We calculated mean nearest-neighbour distance, maximum zone-centre phonon frequency without LO shift and minimum optical phonon frequency for 16 crystals that contain calcium with SevenNet-l3i5, running SevenNet 0.13.0. The values follow.

\begin{tabular}{lrrrr}
\hline
crystal & structure & mean nearest-neighbour distance (Å) & max. phonon at Γ, no LO shift (cm⁻¹) & min. optical phonon at Γ (cm⁻¹) \\
\hline
BaCaRuBO6 & F-43m & 1.9830 & 649.1 & -694 \\
Ca2Au3Sb3O8 & R32 & 2.2153 & 380.1 & -224 \\
CaPb2TeO6 & Fm-3m & 2.1768 & 737.7 & -184 \\
CaZn2SnO4 & C2/m & 2.1937 & 449.5 & -175 \\
CaHf2SnO6 & P4/mmm & 2.2209 & 764.5 & -153 \\
CaZr2PbO6 & P4mm & 2.1339 & 750.0 & -40 \\
SrCaTi2O6 & Amm2 & 2.0195 & 746.8 & -27 \\
CaPd2As2 & I4/mmm & 2.6789 & 237.8 & 15 \\
CaTi2PbTeO5 & Amm2 & 2.0866 & 776.8 & 40 \\
BaCa4Si3 & P4/mmm & 2.9904 & 331.1 & 50 \\
CaZrPd2Sn2 & R3m & 2.7331 & 181.4 & 55 \\
CaZn4CdO6 & Cm & 2.0302 & 544.4 & 58 \\
BaCa2F6 & P-3m1 & 2.3897 & 366.4 & 78 \\
CaLiAlCu & F-43m & 2.8651 & 322.9 & 117 \\
Ca2SiCO6 & R32 & 1.6214 & 1329.5 & 120 \\
Ca2LaRuO6 & R-3 & 2.1052 & 658.6 & 121 \\
\hline
\end{tabular}

- Where the maximum zone-centre phonon frequency without LO shift is higher, the mean nearest-neighbour distance is mostly smaller.
- An exception is CaHf2SnO6. Its maximum zone-centre phonon frequency without LO shift, 764.5 cm⁻¹, is higher than that of CaZn4CdO6, 544.4 cm⁻¹, but its mean nearest-neighbour distance, 2.2209 Å, is larger than the 2.0302 Å of CaZn4CdO6.
- Of all entries, BaCa4Si3 has the largest mean nearest-neighbour distance (2.9904 Å) and Ca2SiCO6 the smallest (1.6214 Å).

A negative frequency in the table stands for an imaginary mode, which means the structure is unstable as given.